## Computed minimum direct gap and surface energy for films that contain gallium

The table lists the minimum direct gap and surface energy of 19 films that contain gallium, calculated with PBE in VASP.

```
crystal	crystal structure	film	minimum direct gap (eV)	surface energy (J/m²)
Al2Ga2C3(11-20)	R-3m	6.7 Å	1.1	1.482
GaIn2N3(100)	Cmc2_1	15.6 Å	0.4	1.376
GaInN2(100)	Pmn2_1	6.8 Å	0.9	1.232
AlGa2In3N6(10-10)	P31m	10.1 Å	0.8	1.128
GaAlP2(100)	P-4m2	5.8 Å	0.7	0.872
AlGa2P3(11-20)	P3m1	5.8 Å	0.7	0.847
AlGaO3(100)	C2/m	17.7 Å	3.0	0.638
AlGaInAs3(11-20)	P3m1	6.2 Å	0.7	0.562
Al3GaAs3P(11-20)	R3m	4.0 Å	2.0	0.558
Ga3SbAsP(010)	Cm	8.2 Å	1.1	0.515
Al4GaSbAs4(11-20)	R3m	4.1 Å	1.9	0.483
Ga2InAs2P(11-20)	P3m1	10.3 Å	0.9	0.472
GaIn4Sb5(010)	Cm	9.3 Å	0.7	0.347
LiGaAsI(11-20)	R3m	10.4 Å	1.0	0.324
Ga3InSb4(11-20)	R3m	4.5 Å	1.3	0.319
GaInSbAs(11-20)	P3m1	6.5 Å	0.9	0.284
Ga2BiP(11-20)	R3m	4.2 Å	1.5	0.240
GaIn4Bi5(100)	I-4m2	4.8 Å	0.5	0.216
LiGaSe2(11-20)	R3m	8.1 Å	1.3	0.198
```

In this table, the surface energy and the minimum direct gap show no clear relation. The largest minimum direct gap belongs to AlGaO3(100) (3.0 eV). The smallest belongs to GaIn2N3(100) (0.4 eV). Averaged over the 9 crystals that contain indium, the minimum direct gap is 0.8 eV, compared with 1.4 eV for the rest. Although the surface energy of AlGaInAs3(11-20) (0.562 J/m²) is close to that of Al3GaAs3P(11-20) (0.558 J/m²), their minimum direct gap differs clearly: 0.7 eV against 2.0 eV.